### Computed maximum atomic spin moment and formation energy for crystals of space group I4_1/amd

We calculate the maximum atomic spin moment and formation energy of 8 crystals of space group I4_1/amd with PBE+U, using VASP, and collect the values in the table below. The formula alone fixes the mean atomic mass, so this column is not a calculated result.

```
crystal   mean atomic mass (u)  max. spin moment of an atom (μB)  formation energy (eV/atom)
V2Hg2OF6                 57.55                              2.30                      −2.337
Cr2SbO5                  38.22                              3.18                      −1.910
Fe2Tc2O7                 37.97                              3.76                      −1.677
Ni2SbO5                  39.89                              1.69                      −1.256
EuCo9Si2                 61.54                              6.67                      −0.193
Eu4In2C                 121.36                              6.76                      −0.094
EuCo9Ge2                 68.97                              6.69                      −0.050
EuCo9Sn2                 76.65                              6.70                       0.111
```

The largest maximum atomic spin moment belongs to Eu4In2C (6.76 μB), the smallest to Ni2SbO5 (1.69 μB). Crystals with a larger maximum atomic spin moment mostly have a higher formation energy as well. The tendency does not hold between Cr2SbO5 and Ni2SbO5: the maximum atomic spin moment is 3.18 μB for Cr2SbO5 and 1.69 μB for Ni2SbO5, but the formation energy is −1.910 eV/atom for Cr2SbO5 and −1.256 eV/atom for Ni2SbO5, so Cr2SbO5 has the lower formation energy. Averaged over the 4 crystals that contain oxygen, the maximum atomic spin moment is 2.73 μB, compared with 6.71 μB for the rest. With only one element exchanged down its group, the maximum atomic spin moment grows step by step: EuCo9Si2 6.67 μB, EuCo9Ge2 6.69 μB, EuCo9Sn2 6.70 μB.